This table contains calculated density and mean nearest-neighbour distance for 9 crystals that contain gold. Method: SevenNet-l3i5. Program: SevenNet 0.13.0. Mean atomic masses are taken from the formulas, not from the calculations.

| crystal | structure | density (g/cm³) | mean nearest-neighbour distance (Å) | mean atomic mass (u) |
|---|---|---|---|---|
| AuPdSn2 | P-3m1 | 10.1 | 2.80 | 135.20 |
| LaScAu2O4 | C2/m | 7.9 | 2.10 | 80.23 |
| ScAuF4 | R-3m | 6.4 | 2.19 | 52.99 |
| Cd2AgAuBi2 | R3m | 10.0 | 2.94 | 157.94 |
| Au12Sn3Sb | Fmm2 | 14.7 | 2.87 | 177.60 |
| CuAu4 | R-3m | 16.6 | 2.77 | 170.29 |
| Sr2Au3Sb3O8 | R32 | 8.2 | 2.22 | 78.71 |
| BeAu4O6 | R-3m | 8.7 | 1.99 | 81.17 |
| Y2AuO4 | I4/mmm | 7.4 | 2.20 | 62.68 |

A higher mean atomic mass mostly goes with a higher density in this set. An exception is LaScAu2O4: its mean atomic mass is higher than that of Sr2Au3Sb3O8 (80.23 u against 78.71 u), but its density is lower (7.9 g/cm³ against 8.2 g/cm³). The lower density of LaScAu2O4, despite its heavier atoms, follows from the space they occupy. The volume per atom is 16.947 Å³, compared with 15.875 Å³ for Sr2Au3Sb3O8. Of all entries, CuAu4 has the highest density, 16.6 g/cm³, and ScAuF4 the lowest density, 6.4 g/cm³.